**Calculated density of states near the Fermi level and density of crystals that contain tin**

Calculations with PBEsol in GPAW gave the density of states near the Fermi level and density of 14 crystals that contain tin. The table shows the results.

```
crystal        structure  DOS within 0.2 eV of the Fermi level (states/eV per atom)  density (g/cm³)
AgAu2Sn              R3m                                                       0.24            13.77
CoPdSn2            P-3m1                                                       0.57             9.29
CuAgSn              P3m1                                                       0.33             9.05
AgSn                R-3m                                                       0.33             8.94
LiAuSn2            P-3m1                                                       0.35             8.34
TiTaSnC             P3m1                                                       0.80             8.32
InSn                P3m1                                                       0.49             7.49
PtSnTe2S2           P2/m                                                       0.24             7.27
Ti3Sn         Cu3Au type                                                       1.36             6.28
SnP                P-3m1                                                       0.23             5.04
Ti4Ge2SnC3          P3m1                                                       0.54             5.02
Si2Sn             P6/mmm                                                       0.55             4.96
Si2Sn       antifluorite                                                       0.59             4.29
Li5AlAgSn            R3m                                                       0.33             3.57
```

Knowing the density of a crystal here says little about its density of states near the Fermi level. Ti3Sn has the highest density of states near the Fermi level in the table, 1.36 states/eV per atom. SnP has the lowest, 0.23 states/eV per atom. A mean density of states near the Fermi level of 0.90 states/eV per atom holds for the 3 crystals that contain titanium. The other crystals have a mean density of states near the Fermi level of 0.39 states/eV per atom.